Films that contain phosphorus: calculated mean nearest-neighbour distance, band gap, electron affinity and surface energy

The mean nearest-neighbour distance, band gap, electron affinity and surface energy of 10 films that contain phosphorus have been calculated with PBEsol, using VASP 6.6.1. The results are collected in the following table.

```json
[
  {"crystal": "Al4InSb4P(100)", "crystal structure": "I-4", "film": "9.6 Å", "mean nearest-neighbour distance (Å)": 2.59, "band gap (eV)": 0.7, "electron affinity (eV)": 4.3, "surface energy (J/m²)": 0.88},
  {"crystal": "Ga3AsP2(100)", "crystal structure": "Cmc2_1", "film": "5.8 Å", "mean nearest-neighbour distance (Å)": 2.34, "band gap (eV)": 0.9, "electron affinity (eV)": 4.6, "surface energy (J/m²)": 0.80},
  {"crystal": "Ga5As3P2(010)", "crystal structure": "Cm", "film": "7.9 Å", "mean nearest-neighbour distance (Å)": 2.37, "band gap (eV)": 1.0, "electron affinity (eV)": 4.1, "surface energy (J/m²)": 0.74},
  {"crystal": "AlGa2AsP2(100)", "crystal structure": "I-4m2", "film": "3.9 Å", "mean nearest-neighbour distance (Å)": 2.31, "band gap (eV)": 1.7, "electron affinity (eV)": 3.7, "surface energy (J/m²)": 0.69},
  {"crystal": "InBAsP(100)", "crystal structure": "Pmn2_1", "film": "7.4 Å", "mean nearest-neighbour distance (Å)": 2.11, "band gap (eV)": 1.1, "electron affinity (eV)": 4.1, "surface energy (J/m²)": 0.66},
  {"crystal": "GaInSbP(11-20)", "crystal structure": "R3m", "film": "8.5 Å", "mean nearest-neighbour distance (Å)": 2.46, "band gap (eV)": 0.9, "electron affinity (eV)": 4.0, "surface energy (J/m²)": 0.58},
  {"crystal": "In5As4P(11-20)", "crystal structure": "R3m", "film": "8.6 Å", "mean nearest-neighbour distance (Å)": 2.59, "band gap (eV)": 0.9, "electron affinity (eV)": 4.1, "surface energy (J/m²)": 0.54},
  {"crystal": "Al2PN(11-20)", "crystal structure": "P3m1", "film": "8.6 Å", "mean nearest-neighbour distance (Å)": 1.98, "band gap (eV)": 1.1, "electron affinity (eV)": 4.0, "surface energy (J/m²)": 0.40},
  {"crystal": "Ba2TlPCl2(11-20)", "crystal structure": "P-6m2", "film": "8.9 Å", "mean nearest-neighbour distance (Å)": 2.99, "band gap (eV)": 0.5, "electron affinity (eV)": 2.4, "surface energy (J/m²)": 0.39},
  {"crystal": "Na3PS4(001)", "crystal structure": "I-43m", "film": "10.4 Å", "mean nearest-neighbour distance (Å)": 2.34, "band gap (eV)": 2.5, "electron affinity (eV)": 3.3, "surface energy (J/m²)": 0.31}
]
```

Crystals with a larger electron affinity tend to have a higher surface energy as well. An exception is found in In5As4P(11-20) and AlGa2AsP2(100): the electron affinity of In5As4P(11-20) is larger (4.1 eV against 3.7 eV), yet its surface energy is lower (0.54 J/m² against 0.69 J/m²). Of all entries, Ga3AsP2(100) has the largest electron affinity, at 4.6 eV, while Ba2TlPCl2(11-20) has the smallest, at 2.4 eV.